## Overview of crystals of space group C2 that contain tellurium with calculated formation energy, volume per atom and density

We calculate the formation energy, volume per atom and density of 10 crystals of space group C2 that contain tellurium with PBEsol, using VASP 6.6.1, and collect the values in the table below. The calculations do not produce the mean atomic mass. It comes directly from the chemical formula. These results do not establish that every crystal listed can be synthesised. Some are known only as calculated structures.

| crystal | mean atomic mass (u) | formation energy (eV/atom) | volume per atom (Å³) | density (g/cm³) |
|---|---|---|---|---|
| KInP2Te7 | 100.82 | −0.050 | 33.531 | 5.0 |
| InSbTe2Se | 114.15 | −0.137 | 30.482 | 6.2 |
| Al2Ga2GeSb2Te | 79.64 | −0.128 | 27.743 | 4.8 |
| LiIn5Te8 | 114.42 | −0.353 | 34.077 | 5.6 |
| AlIn3Cu2Au2Te8 | 119.58 | −0.207 | 30.341 | 6.5 |
| Hg6TeSe3S2 | 136.01 | −0.175 | 28.633 | 7.9 |
| Al3InCu2Au2Te8 | 108.60 | −0.240 | 28.864 | 6.2 |
| GeSnTe2S2 | 85.11 | −0.151 | 30.620 | 4.6 |
| ZnCd4Hg3Te8 | 133.60 | −0.284 | 33.498 | 6.6 |
| Ga2Au2TeS3 | 94.65 | −0.320 | 22.774 | 6.9 |

The highest density belongs to Hg6TeSe3S2 (7.9 g/cm³), the lowest to GeSnTe2S2 (4.6 g/cm³). Where the density is higher, the mean atomic mass is mostly higher too.

Counter to this tendency, the mean atomic mass of Ga2Au2TeS3 (94.65 u) is lower than that of LiIn5Te8 (114.42 u), even though the density of Ga2Au2TeS3 is higher (6.9 g/cm³ vs 5.6 g/cm³). The heavier atoms of LiIn5Te8 would on their own raise the density, but the volume per atom of LiIn5Te8, 34.077 Å³, exceeds that of Ga2Au2TeS3, 22.774 Å³, by enough to make LiIn5Te8 the less dense crystal.